## Layer spacing, ionisation energy and electron affinity calculated for sheets that contain tungsten

The values in the table were obtained from r2SCAN+rVV10 calculations in the unnamed plane-wave code and cover the layer spacing, ionisation energy and electron affinity of 7 sheets that contain tungsten.

```json
[
  {"crystal": "WTe2", "form": "3 layers", "layer spacing (Å)": 7.115, "ionisation energy (eV)": 4.824, "electron affinity (eV)": 3.7},
  {"crystal": "WMoTe4", "form": "4 layers", "layer spacing (Å)": 7.110, "ionisation energy (eV)": 4.925, "electron affinity (eV)": 3.9},
  {"crystal": "WMoO6", "form": "2 layers", "layer spacing (Å)": 6.978, "ionisation energy (eV)": 9.167, "electron affinity (eV)": 7.5},
  {"crystal": "WMoSe4", "form": "2 layers", "layer spacing (Å)": 6.576, "ionisation energy (eV)": 5.309, "electron affinity (eV)": 3.9},
  {"crystal": "WS2", "form": "turned 180°, S over W", "layer spacing (Å)": 6.266, "ionisation energy (eV)": 5.541, "electron affinity (eV)": 4.0},
  {"crystal": "ZnWO4", "form": "3 layers", "layer spacing (Å)": 6.211, "ionisation energy (eV)": 7.906, "electron affinity (eV)": 4.3},
  {"crystal": "Ag2WSe4", "form": "2 layers", "layer spacing (Å)": 5.220, "ionisation energy (eV)": 5.368, "electron affinity (eV)": 4.1}
]
```

Crystals with a larger electron affinity mostly had a higher ionisation energy as well. The tendency did not hold for Ag2WSe4 and WS2. Although the electron affinity of Ag2WSe4 was larger (4.1 eV, compared with 4.0 eV), its ionisation energy came out lower (5.368 eV, compared with 5.541 eV). In this set, the electron affinity was largest for WMoO6, with 7.5 eV, and smallest for WTe2, with 3.7 eV.